Reading a table of mean nearest-neighbour distance, formation energy and density for crystals of space group I4/mmm that contain copper

We calculated the mean nearest-neighbour distance, formation energy and density of 11 crystals of space group I4/mmm that contain copper with PBEsol, running the calculations in Quantum ESPRESSO. The table gathers the results. The mean atomic mass in the table is not a result of the calculations. It follows directly from the chemical formula.

| crystal | mean nearest-neighbour distance (Å) | formation energy (eV/atom) | density (g/cm³) | mean atomic mass (u) |
|---|---|---|---|---|
| CaLa2Cu2O6 | 2.0993 | −2.377 | 6.52 | 49 |
| LaCu2Si2 | 2.5502 | −0.638 | 6.46 | 64 |
| SrCu2Si2 | 2.5591 | −0.405 | 5.36 | 54 |
| Ti4Al3Cu | 2.7642 | −0.341 | 4.59 | 42 |
| TlCu2Se2 | 2.6115 | −0.231 | 8.13 | 98 |
| Cu3BrCl2 | 2.4492 | −0.224 | 5.73 | 57 |
| Ti4AlCu3 | 2.6970 | −0.148 | 6.00 | 51 |
| CuAuSn | 2.6664 | −0.124 | 11.85 | 126 |
| Al4Cu | 2.6808 | −0.078 | 3.82 | 34 |
| NiCuIr2 | 2.5859 | 0.167 | 16.77 | 127 |
| Ni2Cu2Ru | 2.4661 | 0.178 | 10.04 | 69 |

A crystal with a higher density will, more often than not, also have a higher mean atomic mass. CaLa2Cu2O6 and Cu3BrCl2 run against this tendency. CaLa2Cu2O6 has the higher density of the two (6.52 g/cm³ and 5.73 g/cm³), while its mean atomic mass is lower (49 u and 57 u). Why is Cu3BrCl2 less dense than CaLa2Cu2O6 when its atoms are heavier? The answer is space: each atom in Cu3BrCl2 occupies 16.480 Å³, while in CaLa2Cu2O6 it occupies 12.524 Å³. If we take only the crystals that contain aluminium, there are 3 of them, and their mean density is 4.80 g/cm³. The remaining ones come to 8.86 g/cm³.